### Films that contain selenium and their calculated electron affinity and band gap

The table below lists the electron affinity and band gap of 13 films that contain selenium. All values were calculated with PW91 in SIESTA 5.4.2. Before these calculations, the structures were relaxed with a different method, PBEsol.

| crystal | crystal structure | film | electron affinity (eV) | band gap (eV) |
|---|---|---|---|---|
| AlInSe3(11-20) | R3c | 13.3 Å | 5.007 | 0.88 |
| OsSe2(001) | Pa-3 | 5.9 Å | 4.552 | 0.21 |
| LiAsSe2(010) | Cc | 8.1 Å | 4.538 | 0.75 |
| PtTeSe(11-20) | P3m1 | 3.9 Å | 4.100 | 0.18 |
| Cd5SeS4(11-20) | R3m | 8.3 Å | 4.030 | 1.83 |
| HgCdSe2(11-20) | P3m1 | 6.5 Å | 3.929 | 1.66 |
| GaCuSe2(110) | I-42d | 7.9 Å | 3.838 | 1.27 |
| Ca2Ge2Te3Se3(010) | Cm | 4.8 Å | 3.632 | 1.31 |
| Pb5Te2Se2S(11-20) | R3m | 8.8 Å | 3.604 | 1.07 |
| Pb5Se4S(110) | I4/mmm | 12.1 Å | 3.387 | 1.01 |
| Pb3Se2C3O7(010) | – | 8 Å, Se at the surface | 3.264 | 1.70 |
| Mg2Zn3Se2S3(11-20) | R3m | 5.9 Å | 2.981 | 2.98 |
| MgSe(11-20) | wurtzite | 4.2 Å | 2.977 | 3.35 |

- In most cases, a larger electron affinity goes together with a smaller band gap.
- Cd5SeS4(11-20) is an exception to this trend: its electron affinity is larger than that of Pb5Se4S(110) (4.030 eV against 3.387 eV), yet its band gap is larger (1.83 eV against 1.01 eV).
- PtTeSe(11-20) and Cd5SeS4(11-20) have nearly the same electron affinity (4.100 eV and 4.030 eV), but their band gap differs clearly: 0.18 eV for PtTeSe(11-20) and 1.83 eV for Cd5SeS4(11-20).
- The electron affinity ranges from 2.977 eV for MgSe(11-20) to 5.007 eV for AlInSe3(11-20).